For 13 crystals of three elements, the formation energy and volume per atom were calculated with HSE06 using VASP 6.6.1, and the results are given below. The column for mean atomic mass is derived from the formula alone.

| crystal | structure | mean atomic mass (u) | formation energy (eV/atom) | volume per atom (Å³) |
|---|---|---|---|---|
| CdSnSb2 | I-42d | 118.7 | -0.093 | 34.75 |
| Al2SbAs | P-6m2 | 62.7 | -0.135 | 20.50 |
| CdSiAs2 | I-42d | 72.6 | -0.211 | 23.91 |
| CaPbP2 | I-42d | 77.3 | -0.307 | 29.66 |
| Ga4SbAs3 | P6_3mc | 78.2 | -0.388 | 24.28 |
| MnBe3Se4 | P-43m | 49.7 | -0.899 | 19.16 |
| HfTiSe4 | Pc | 90.4 | -1.174 | 21.34 |
| ZrIrAs | half-Heusler | 119.5 | -1.186 | 18.89 |
| KScS2 | R-3m | 37.0 | -1.942 | 23.05 |
| Ba3PbO4 | Amm2 | 85.4 | -2.254 | 20.52 |
| LiTaO2 | P6_3/mmc | 55.0 | -2.502 | 9.44 |
| TaTlF8 | Amm2 | 53.7 | -2.689 | 13.97 |
| BaSnF6 | R-3m | 46.3 | -3.215 | 15.44 |

Most crystals with a higher formation energy also show a larger volume per atom, although the pattern is not strict. Against this tendency, Al2SbAs combines a higher formation energy than Ga4SbAs3 (-0.135 eV/atom against -0.388 eV/atom) with a volume per atom that is smaller (20.50 Å³ against 24.28 Å³). A further exception is MnBe3Se4, which has a higher formation energy than KScS2 (-0.899 eV/atom against -1.942 eV/atom) but a smaller volume per atom (19.16 Å³ against 23.05 Å³). The 3 crystals that contain antimony have a mean volume per atom of 26.51 Å³, the others a mean of 19.54 Å³.